The formation energy and band gap on the k-point mesh of crystals that contain iron

The table below holds 12 crystals that contain iron. Its columns give the formation energy and band gap on the k-point mesh. The values come from calculations with PBE+U in VASP. Gaps under 0.1 eV are given as zero.

```json
[
  {"crystal": "Fe3AsO7", "structure": "R3m", "formation energy (eV/atom)": -1.683, "gap on the k-point mesh (eV)": 2.73},
  {"crystal": "NaFeGe3O8", "structure": "P-1", "formation energy (eV/atom)": -2.036, "gap on the k-point mesh (eV)": 3.07},
  {"crystal": "Li4FeCu3F12", "structure": "P-1", "formation energy (eV/atom)": -2.480, "gap on the k-point mesh (eV)": 0.00},
  {"crystal": "MgFe3Ge2O8", "structure": "C2/m", "formation energy (eV/atom)": -1.994, "gap on the k-point mesh (eV)": 2.01},
  {"crystal": "Na3Fe3TeO8", "structure": "C2/m", "formation energy (eV/atom)": -1.761, "gap on the k-point mesh (eV)": 1.37},
  {"crystal": "CaMg2Fe2O5", "structure": "Cm", "formation energy (eV/atom)": -2.455, "gap on the k-point mesh (eV)": 2.79},
  {"crystal": "FeAg4F7", "structure": "F-43m", "formation energy (eV/atom)": -1.671, "gap on the k-point mesh (eV)": 1.02},
  {"crystal": "Ca2Al2FeO6", "structure": "P1", "formation energy (eV/atom)": -2.877, "gap on the k-point mesh (eV)": 0.00},
  {"crystal": "Mg4Fe6MoO16", "structure": "Fmm2", "formation energy (eV/atom)": -2.093, "gap on the k-point mesh (eV)": 2.83},
  {"crystal": "BaSrFeF6", "structure": "Aea2", "formation energy (eV/atom)": -3.647, "gap on the k-point mesh (eV)": 3.92},
  {"crystal": "Rb3FeCo2F9", "structure": "P6_3/mmc", "formation energy (eV/atom)": -2.697, "gap on the k-point mesh (eV)": 2.64},
  {"crystal": "Ca4Fe7Ni2O17", "structure": "P1", "formation energy (eV/atom)": -2.083, "gap on the k-point mesh (eV)": 0.00}
]
```

The mean band gap on the k-point mesh is 0.93 eV for the 3 crystals that contain calcium. It is 2.18 eV for the others. The band gap on the k-point mesh and the formation energy show no clear relation in this table.